# Crystals of space group F-43m that contain sulfur: net spin moments per atom

This entry lists 11 crystals of space group F-43m that contain sulfur together with their net spin moments per atom, which I obtained from PBE calculations in Quantum ESPRESSO 7.5. The mean atomic mass is not a result of the calculations. It follows directly from the formula.

<table>
<tr><th>crystal</th><th>net moment per atom (μB)</th><th>mean atomic mass (u)</th></tr>
<tr><td>CuSO4</td><td>0.17</td><td>26.6</td></tr>
<tr><td>Cr4AlCuS8</td><td>0.86</td><td>39.6</td></tr>
<tr><td>V4GeS8</td><td>0.31</td><td>41.0</td></tr>
<tr><td>VCr4CuS8</td><td>0.71</td><td>41.4</td></tr>
<tr><td>Cr4FeCuS8</td><td>1.07</td><td>41.7</td></tr>
<tr><td>Mn4GeS8</td><td>0.30</td><td>42.2</td></tr>
<tr><td>Cr4GaCuS8</td><td>0.85</td><td>42.7</td></tr>
<tr><td>MnZnCo4S8</td><td>0.36</td><td>43.8</td></tr>
<tr><td>ZnFeCo4S8</td><td>0.29</td><td>43.8</td></tr>
<tr><td>Cr4InCuS8</td><td>0.86</td><td>45.9</td></tr>
<tr><td>CoNiRh4S8</td><td>0.07</td><td>56.1</td></tr>
</table>

The net spin moment per atom and the mean atomic mass appear unrelated here. The series Cr4AlCuS8 0.86 μB, Cr4GaCuS8 0.85 μB, Cr4InCuS8 0.86 μB shows no consistent direction in the net spin moment per atom.